Calculations with r2SCAN in the unnamed code gave the electron affinity and band gap of 12 films that contain calcium, which are collected in this table.

| crystal | crystal structure | film | electron affinity (eV) | band gap (eV) |
|---|---|---|---|---|
| SrCaSb(100) | I4/mmm | 9.7 Å | 2.5 | 0.15 |
| SrCaCu2P2(11-20) | P-3m1 | 8.0 Å | 2.5 | 0.95 |
| CaMgGe(110) | half-Heusler | 9.6 Å | 2.7 | 0.99 |
| SrCaZn4P4(010) | C2/m | 4.0 Å | 2.5 | 1.95 |
| CaSb2O6(11-20) | P-31m | 8.0 Å | 5.1 | 2.36 |
| CaBr2(001) | rutile | 8.8 Å | 1.9 | 5.05 |
| CsCaBr3(10-10) | P6_3/mmc | 6.7 Å | 1.4 | 5.06 |
| CaWO4(101) | I4_1/a | 4.7 Å | 2.0 | 5.56 |
| CaSO4(100) | Cmcm | 3.5 Å | 1.6 | 5.87 |
| CaClF(11-20) | P6_3/mmc | 7.9 Å | 1.2 | 6.16 |
| CaF2(311) | fluorite | 21.2 Å | 1.1 | 6.60 |
| SrCa2F6(10-10) | P-3m1 | 6.8 Å | 1.2 | 6.74 |

Where the band gap was larger, the electron affinity was usually smaller. One counterexample was CaSb2O6(11-20), whose band gap of 2.36 eV was larger than that of SrCaSb(100), at 0.15 eV. Its electron affinity, 5.1 eV, was nevertheless larger than the 2.5 eV found for SrCaSb(100). A mean band gap of 6.50 eV was found for the 3 crystals that contain fluorine, compared with 3.10 eV for the remaining ones. The calculated band gap was largest for SrCa2F6(10-10) (6.74 eV) and smallest for SrCaSb(100) (0.15 eV).